The table below holds the Fermi velocity and formation energy of 9 crystals that contain nitrogen, obtained from PBE calculations performed in Quantum ESPRESSO.

```
crystal         mean Fermi velocity (×10⁵ m/s)  formation energy (eV/atom)
TaMoN2 (Imm2)                              4.9                      -0.765
ZrMoCN (P3m1)                              3.1                      -0.445
ZnGeN2 (P-6m2)                             2.9                       0.376
VWN2 (Imm2)                                3.9                      -0.733
TaWN2 (P-3m1)                              5.9                      -0.564
ZrVCN (R3m)                                3.9                      -0.985
RuWN2 (P4/mmm)                             3.8                       0.500
TaRuN2 (P3m1)                              5.4                      -0.265
WN (WC type)                               7.0                      -0.081
```

The formation energy varies without a discernible dependence on the Fermi velocity. The Fermi velocity spans from 2.9 ×10⁵ m/s for ZnGeN2 to 7.0 ×10⁵ m/s for WN.